Computed density of states near the Fermi level, change in volume per atom and distance to the site's neighbours for point defects in crystals that contain titanium

Below are the calculated density of states near the Fermi level, change in volume per atom and distance to the site's neighbours of 9 point defects in crystals that contain titanium. All values come from r2SCAN calculations in the unnamed code.

```
crystal	crystal structure	defect	DOS within 0.4 eV of the Fermi level (states/eV per atom)	change in volume (%)	mean distance to neighbours (Å)
Ti	hcp	5.56% Sr	1.2	5.17	3.0693
TiC	rock salt	Cl-doped, cell of 54 atoms	0.2	1.87	2.3635
TiMoSi	Ima2	25% Ta	0.7	1.44	2.9583
Ti2AlC	P6_3/mmc	12.5% Sn	0.4	0.81	2.9910
HfTiIr2Si4	Pm	6.25% Zn, +2% biaxial strain in the (001) plane	0.4	0.37	2.6565
TiTaNb2N4	P3m1	6.25% C, +1.5% biaxial strain in the (0001) plane	0.3	-0.12	2.1587
Ti3Se4	P6_3/m	P-doped, cell of 28 atoms	0.6	-0.39	2.4582
HfTiN2	Pmmn	V-doped, cell of 32 atoms	0.4	-0.57	2.1519
Ti2N	I4_1/amd	25% V	0.5	-3.76	1.9970
```

- The distance to the site's neighbours and the change in volume per atom tend to rise together: a larger distance to the site's neighbours usually comes with a larger change in volume per atom.
- Ti2AlC with 12.5% Sn does not follow this tendency: its distance to the site's neighbours is larger than that of Cl-doped TiC (2.9910 Å compared with 2.3635 Å), yet its change in volume per atom is smaller (0.81 % compared with 1.87 %).
- The largest change in volume per atom belongs to Ti with 5.56% Sr (5.17 %). The smallest belongs to Ti2N with 25% V (−3.76 %).
- Averaged over the 3 crystals that contain nitrogen, the change in volume per atom is −1.48 %, compared with 1.54 % for the rest.